# Films that contain germanium: computed mean nearest-neighbour distance and surface energy

This memo covers 10 films that contain germanium. For each one the table gives mean nearest-neighbour distance and surface energy, as calculated with PET-OMAD-S in UPET.

| crystal | crystal structure | film | mean nearest-neighbour distance (Å) | surface energy (J/m²) |
|---|---|---|---|---|
| BaLi2GeS4(100) | I-42m | 13.4 Å | 2.39 | 0.4 |
| BaPtGe(001) | P2_13 | 13.5 Å | 2.65 | 0.9 |
| WGeSn(100) | C2/m | 4.3 Å | 2.73 | 1.2 |
| SnGeSiC(11-20) | R3m | 5.6 Å | 2.05 | 1.2 |
| MoGe2(001) | I4/mmm | 16.4 Å | 2.65 | 1.6 |
| TiPtSiGe(100) | Pmn2_1 | 5.4 Å | 2.49 | 1.6 |
| TiNbSi3Ge(100) | C2 | 6.3 Å | 2.55 | 2.0 |
| TiPtGe(110) | half-Heusler | 8.4 Å | 2.50 | 2.0 |
| V2Ru3Ge2(11-20) | R3m | 4.1 Å | 2.39 | 2.0 |
| W2Si3Ge(010) | Cmmm | 4.0 Å | 2.56 | 2.2 |

We could not find any clear link between surface energy and mean nearest-neighbour distance in these results.